The Young's modulus, lattice parameter a and elastic constant C33 given here for 6 crystals of space group I4_1md that contain oxygen were calculated, with PBEsol as the method and the unnamed code as the code.

| crystal | Young's modulus (GPa) | a (Å) | C33 (GPa) |
|---|---|---|---|
| VSiO4 | 375 | 6.046 | 525.4 |
| AlIrO4 | 314 | 6.252 | 482.1 |
| GaIrO4 | 262 | 6.329 | 457.0 |
| SnSiO4 | 231 | 6.381 | 572.1 |
| InIrO4 | 160 | 6.552 | 395.7 |
| NbVO4 | 271 | 6.625 | 379.1 |

In most cases, the crystal with the higher Young's modulus has the smaller lattice parameter a. An example that does not fit is NbVO4, whose Young's modulus (271 GPa) is higher than that of SnSiO4 (231 GPa), although its lattice parameter a (6.625 Å) is larger than that of SnSiO4 (6.381 Å). NbVO4 has the largest lattice parameter a in the table, 6.625 Å, and VSiO4 the smallest, 6.046 Å.